**Formation energy, Fermi velocity and mean nearest-neighbour distance of crystals that contain platinum**

Below you'll find 9 crystals that contain platinum with their formation energy, Fermi velocity and mean nearest-neighbour distance. These are calculated values. The method was PBEsol, run in Quantum ESPRESSO 7.5. The mean atomic mass column comes straight from the formula, not from any calculation.

```
crystal            formation energy (eV/atom)  mean Fermi velocity (×10⁵ m/s)  mean atomic mass (u)  mean nearest-neighbour distance (Å)
NaPtRhBi (F-43m)                        0.052                           2.635                   132                                2.844
CoPtSiGe (P4mm)                        -0.372                           2.978                    89                                2.403
NiPtRu2 (P3m1)                          0.038                           3.192                   114                                2.556
FeNiPt2 (P2/m)                         -0.113                           3.476                   126                                2.617
PtTeS (P3m1)                           -0.348                           4.949                   118                                2.536
CuPt (NiAs type)                       -0.144                           7.242                   129                                2.638
GaInAgPt (F-43m)                       -0.066                           7.792                   122                                2.819
PdPtGe2 (P4mm)                         -0.446                           9.501                   112                                2.523
PtPbTeSe (P4/mmm)                      -0.072                           9.635                   152                                2.857
```

Crystals with a larger mean nearest-neighbour distance mostly have a higher formation energy as well. It is a tendency, not a strict rule. CuPt and NiPtRu2 go against this. CuPt has the larger mean nearest-neighbour distance, 2.638 Å against 2.556 Å. Yet its formation energy is lower, -0.144 eV/atom against 0.038 eV/atom. NaPtRhBi comes out with the highest formation energy, 0.052 eV/atom. At the other end is PdPtGe2, with -0.446 eV/atom. One limit applies to the whole list. The calculations do not show whether the crystals can be made, and some are only on paper.